Calculated volume per atom, density of states near the Fermi level and formation energy for crystals of four elements

This section reports calculated volume per atom, density of states near the Fermi level and formation energy for 10 crystals of four elements. All values come from PBEsol calculations carried out in GPAW 26.7.0.

```
crystal      structure  volume per atom (Å³)  DOS within 0.2 eV of the Fermi level (states/eV per atom)  formation energy (eV/atom)
Fe3CoNiPd         P4mm                  11.8                                                       1.01                      0.0083
Zr2TiTaSi4        Pmmm                  16.1                                                       0.50                     −0.5340
Ga2In2BiAs3       P3m1                  27.6                                                       0.13                     −0.0969
MnCr2CoGe2        P3m1                  12.0                                                       0.86                     −0.0398
WMoAs2P2            Cm                  15.6                                                       0.19                     −0.3424
TaVSiC             R3m                  12.7                                                       0.89                     −0.4444
InAgAuPd          P3m1                  20.1                                                       0.30                     −0.0828
ZrTiCo4Si4        C2/m                  12.9                                                       0.54                     −0.7760
Re6GeSnC2       P4/mmm                  13.6                                                       0.96                      0.4809
MnFeNiPd          P4mm                  12.6                                                       0.72                      0.0223
```

On balance, a higher density of states near the Fermi level goes with a smaller volume per atom in this set. An exception is Re6GeSnC2 compared with MnFeNiPd: although the density of states near the Fermi level of Re6GeSnC2 is higher (0.96 states/eV per atom against 0.72 states/eV per atom), its volume per atom is larger (13.6 Å³ against 12.6 Å³). If the table is divided according to whether the crystals contain cobalt, the 3 that do have a mean volume per atom of 12.2 Å³ and the rest 16.9 Å³. At 27.6 Å³, the volume per atom of Ga2In2BiAs3 exceeds that of every other entry, and at 11.8 Å³, the volume per atom of Fe3CoNiPd is below all the rest.